Computed volume per atom and transverse speed of sound for a set of crystals of space group P6/mmm

For each of 13 crystals of space group P6/mmm, the volume per atom and transverse speed of sound were calculated using PET-OMAD-S as implemented in UPET, and the results are collected in the following table.

| crystal | volume per atom (Å³) | transverse speed of sound (km/s) |
|---|---|---|
| WSe3 | 31.45 | 2.222 |
| Sb | 28.05 | 1.424 |
| WS3 | 26.99 | 2.977 |
| InAg | 22.13 | 1.630 |
| LaZn5 | 17.35 | 2.281 |
| SrZn2Cu3 | 16.27 | 2.201 |
| LuCo3B2 | 10.23 | 3.397 |
| MgSc3B8 | 9.73 | 6.947 |
| HfNbB4 | 9.39 | 4.609 |
| Mg3TiB8 | 9.16 | 6.931 |
| NbB2 | 9.11 | 5.145 |
| NbMoB4 | 8.84 | 4.923 |
| MgTi3B8 | 8.58 | 7.298 |

MgTi3B8 shows the highest transverse speed of sound of all entries, 7.298 km/s. At the other end of the range lies Sb, with 1.424 km/s. There is a general tendency for the transverse speed of sound to decrease as the volume per atom increases. WS3 and SrZn2Cu3 depart from this trend: WS3 has the larger volume per atom (26.99 Å³ against 16.27 Å³), yet its transverse speed of sound is higher (2.977 km/s against 2.201 km/s). A mean transverse speed of sound of 7.059 km/s is found for the 3 crystals that contain magnesium, and a mean of 3.081 km/s for all others.